Using PBEsol in VASP 6.6.1, maximum atomic spin moment and maximum gap near the Fermi level were calculated for 15 caesium vacancies, and the table gives the results.

```json
[
  {"crystal": "CsKH2F4", "crystal structure": "I422", "defect": "Cs vacancy, −1.5% biaxial strain in the (001) plane, cell of 31 atoms", "max. spin moment of an atom (μB)": 0.087, "max. gap near the Fermi level (eV)": 6.624},
  {"crystal": "CsF", "crystal structure": "rock salt", "defect": "Cs vacancy, cell of 31 atoms", "max. spin moment of an atom (μB)": 0.064, "max. gap near the Fermi level (eV)": 5.521},
  {"crystal": "Cs2ClF", "crystal structure": "R-3m", "defect": "Cs vacancy, −1.2% biaxial strain in the (0001) plane, cell of 27 atoms", "max. spin moment of an atom (μB)": 0.121, "max. gap near the Fermi level (eV)": 5.163},
  {"crystal": "Cs3HF2", "crystal structure": "Immm", "defect": "Cs vacancy (site 2 of 2), cell of 29 atoms", "max. spin moment of an atom (μB)": 0.082, "max. gap near the Fermi level (eV)": 3.488},
  {"crystal": "CsBrF4", "crystal structure": "Immm", "defect": "Cs vacancy, cell of 23 atoms", "max. spin moment of an atom (μB)": 0.117, "max. gap near the Fermi level (eV)": 3.414},
  {"crystal": "Cs2HF", "crystal structure": "R-3m", "defect": "Cs vacancy, cell of 27 atoms", "max. spin moment of an atom (μB)": 0.069, "max. gap near the Fermi level (eV)": 3.256},
  {"crystal": "Cs2ScAgCl6", "crystal structure": "Fm-3m", "defect": "Cs vacancy, cell of 29 atoms", "max. spin moment of an atom (μB)": 0.136, "max. gap near the Fermi level (eV)": 3.190},
  {"crystal": "CsNbWO6", "crystal structure": "Imma", "defect": "Cs vacancy, cell of 35 atoms", "max. spin moment of an atom (μB)": 0.124, "max. gap near the Fermi level (eV)": 2.881},
  {"crystal": "CsKMnH6", "crystal structure": "F-43m", "defect": "Cs vacancy, cell of 35 atoms", "max. spin moment of an atom (μB)": 3.047, "max. gap near the Fermi level (eV)": 2.226},
  {"crystal": "Cs2AlAgCl6", "crystal structure": "Fm-3m", "defect": "Cs vacancy, cell of 39 atoms", "max. spin moment of an atom (μB)": 0.108, "max. gap near the Fermi level (eV)": 2.096},
  {"crystal": "Cs2PdCl4", "crystal structure": "P4/mmm", "defect": "Cs vacancy, cell of 27 atoms", "max. spin moment of an atom (μB)": 0.138, "max. gap near the Fermi level (eV)": 1.796},
  {"crystal": "Cs6CuAuO2", "crystal structure": "P-6m2", "defect": "Cs vacancy (site 2 of 2), cell of 29 atoms", "max. spin moment of an atom (μB)": 0.200, "max. gap near the Fermi level (eV)": 1.527},
  {"crystal": "Cs2PtC2", "crystal structure": "P-3m1", "defect": "Cs vacancy, cell of 29 atoms", "max. spin moment of an atom (μB)": 0.101, "max. gap near the Fermi level (eV)": 1.319},
  {"crystal": "Cs2NiO2", "crystal structure": "I4/mmm", "defect": "Cs vacancy, cell of 24 atoms", "max. spin moment of an atom (μB)": 1.068, "max. gap near the Fermi level (eV)": 0.939},
  {"crystal": "CsNiCl3", "crystal structure": "P6_3/mmc", "defect": "Cs vacancy, cell of 29 atoms", "max. spin moment of an atom (μB)": 1.278, "max. gap near the Fermi level (eV)": 0.760}
]
```

In most cases, the maximum gap near the Fermi level is smaller where the maximum atomic spin moment is larger. The Cs vacancy in Cs2ScAgCl6 runs against this: its maximum atomic spin moment is larger than that of the Cs vacancy in Cs2PtC2 (0.136 μB against 0.101 μB), yet its maximum gap near the Fermi level, 3.190 eV, is larger than the 1.319 eV of the Cs vacancy in Cs2PtC2. For the 6 crystals that contain fluorine, the mean maximum gap near the Fermi level comes to 4.578 eV. The other crystals give a mean of 1.859 eV.